## Table of density and mean nearest-neighbour distance: crystals that contain tungsten

Below are density and mean nearest-neighbour distance for 11 crystals that contain tungsten. The values come from WC calculations run in GPAW 26.7.0.

| crystal | structure | density (g/cm³) | mean nearest-neighbour distance (Å) |
|---|---|---|---|
| WO2 | P4_2/mnm | 10.9 | 1.97 |
| Ba2CoWO6 | Fm-3m | 7.8 | 2.13 |
| ReW3O12 | I4mm | 7.1 | 1.83 |
| BaCaCoWO6 | F-43m | 6.9 | 2.11 |
| WC | WC type | 15.7 | 2.19 |
| HfWC | P3m1 | 14.9 | 2.18 |
| Al5W | R32 | 5.8 | 2.72 |
| Nb4W5 | P-3m1 | 14.5 | 2.74 |
| Al5W | P6_322 | 5.8 | 2.74 |
| CoW | CsCl type | 15.3 | 2.58 |
| W3MoO12 | I4mm | 6.3 | 1.81 |

Across these crystals, mean nearest-neighbour distance does not follow density in any clear way.